Here you'll find 8 crystals of space group P3m1. For each, the effective hole mass and elastic constant C13 were calculated with PBE in VASP 6.6.1.

| crystal | hole mass (mₑ) | C13 (GPa) |
|---|---|---|
| MgCdTe2 | 0.299 | 22.75 |
| MgZn2Te2Se | 0.245 | 25.76 |
| MgZn2CdS4 | 0.527 | 39.01 |
| Zn5CdSeS5 | 0.418 | 37.68 |
| Mg2Cd2TeSe3 | 0.419 | 28.68 |
| Mg3HgSeS3 | 0.337 | 34.98 |
| K2Pb2SbP | 0.237 | 12.42 |
| SiC | 0.563 | 50.57 |

On the whole, a higher elastic constant C13 goes along with a larger effective hole mass in this table. MgZn2Te2Se doesn't follow this tendency: its elastic constant C13 is higher than that of MgCdTe2 (25.76 GPa against 22.75 GPa), yet its effective hole mass is smaller (0.245 mₑ against 0.299 mₑ). The highest elastic constant C13 in the table belongs to SiC, at 50.57 GPa, and the lowest elastic constant C13 belongs to K2Pb2SbP, at 12.42 GPa.